The table below gives the Poisson's ratio and density of 11 crystals that contain niobium, calculated with PET-MAD-S 1.6 in UPET 0.3.1.

```
crystal,Poisson's ratio,density (g/cm³)
HfNb2V2N5 (R3m),0.32,8.7
TiNbO4 (Pmn2_1),0.32,5.1
Nb2SiC (R-3m),0.32,6.7
ZrNbN2 (Fd-3m),0.31,7.7
Nb4CN3 (Cmmm),0.30,8.0
TaNb3N5 (Cm),0.28,8.7
NbAl2 (P6/mmm),0.28,5.1
NbW6 (Fmmm),0.28,17.5
Nb4P4Se3S (C2),0.27,6.2
NbMo2N3 (P6_322),0.26,8.8
NbV8MoSi6 (I-42m),0.25,5.9
```

In this table, the density and the Poisson's ratio show no clear relation to each other.